Below are 12 crystals of space group Pmm2. For each, the table gives degree of spin polarisation near the Fermi level, density of states near the Fermi level and net spin moment per atom as calculated with PW91 in FLEUR. The crystal structures come from an earlier relaxation with PBE.

```
crystal     degree of spin polarisation (%)  DOS within 0.2 eV of the Fermi level (states/eV per atom)  net moment per atom (μB)
Fe3Ni5                                   64                                                        1.0                     1.371
TaCrN2                                   13                                                        0.5                     0.049
CoNi3PdPt3                               59                                                        1.4                     0.676
MnCoNi3Pt3                               54                                                        1.1                     1.087
FeNi2Ir                                   2                                                        1.2                     1.035
MnCoNi3Pd3                               70                                                        1.1                     1.094
Fe3Cu5                                   50                                                        0.7                     0.988
Fe3Pd5                                   64                                                        0.8                     1.308
FeCoNi3Pt3                               69                                                        1.2                     1.026
MnCoPd3Pt3                               32                                                        1.1                     0.964
Fe3Co5                                   59                                                        0.9                     1.965
MnFe3CoPd3                               66                                                        0.9                     1.876
```

Sorting by net spin moment per atom does not put the density of states near the Fermi level in any clear order. For density of states near the Fermi level, the top value is 1.4 states/eV per atom, for CoNi3PdPt3. The bottom value is 0.5 states/eV per atom, for TaCrN2. Crystals that contain nickel number 6. On average their density of states near the Fermi level is 1.2 states/eV per atom. For the remaining crystals it is 0.8 states/eV per atom.

Makeability is not shown here. Some entries are crystals that exist only on paper.